For 6 crystals with the rock-salt structure, the minimum direct gap and lattice parameter a were calculated with PBEsol+D3, using GPAW 26.7.0, and the results are collected in the table.

| crystal | minimum direct gap (eV) | a (Å) |
|---|---|---|
| KF | 6.26 | 5.27 |
| MgO | 4.82 | 4.19 |
| MgS | 3.81 | 5.16 |
| AgCl | 3.17 | 5.39 |
| MgSe | 2.66 | 5.41 |
| InN | 1.07 | 4.62 |

The lattice parameter a spans from 4.19 Å for MgO to 5.41 Å for MgSe. For this set of crystals, knowing the lattice parameter a says little about the minimum direct gap. Moving one element down its group gives the series MgO 4.19 Å, MgS 5.16 Å, MgSe 5.41 Å, and the lattice parameter a rises throughout.